The density and minimum direct gap given here for 11 crystals that contain potassium are computed values. They come from PBEsol calculations carried out with VASP 6.6.1. The mean atomic mass is derived from the formula of each crystal. It is not an output of the calculations.

| crystal | structure | density (g/cm³) | minimum direct gap (eV) | mean atomic mass (u) |
|---|---|---|---|---|
| KLiTa2O6 | Cmmm | 6.78 | 2.33 | 50.39 |
| K3TaNb2O9 | Amm2 | 5.45 | 2.25 | 41.87 |
| K2MgHfO4 | C2/m | 5.36 | 3.78 | 43.12 |
| K2PtI6 | P4/mnc | 5.26 | 0.85 | 114.96 |
| KTaO3 | Cmcm | 4.49 | 4.11 | 53.61 |
| K2TeI3Br3 | R3m | 3.96 | 1.68 | 91.80 |
| KAlSnO4 | P31c | 3.39 | 2.68 | 35.54 |
| Cs2K3LiTeO2 | P-4m2 | 3.18 | 0.63 | 61.07 |
| KBr2Cl | P4/mmm | 2.55 | 1.54 | 58.59 |
| KNa2AlF6 | Fm-3m | 2.49 | 5.32 | 22.60 |
| KNO3 | R3m | 2.19 | 2.97 | 20.22 |

In this table, the minimum direct gap mostly falls as the mean atomic mass rises. A few crystals may depart from this. An example against the trend is KTaO3. Its mean atomic mass of 53.61 u exceeds the 41.87 u of K3TaNb2O9. Its minimum direct gap of 4.11 eV is nonetheless larger than that of K3TaNb2O9, which is 2.25 eV. Another exception is found for K2MgHfO4 and KAlSnO4. The mean atomic mass of K2MgHfO4 is higher, at 43.12 u compared with 35.54 u for KAlSnO4. Yet the minimum direct gap of K2MgHfO4 is larger, at 3.78 eV compared with 2.68 eV. Of all crystals listed, KNa2AlF6 has the largest minimum direct gap (5.32 eV). Cs2K3LiTeO2 has the smallest minimum direct gap (0.63 eV).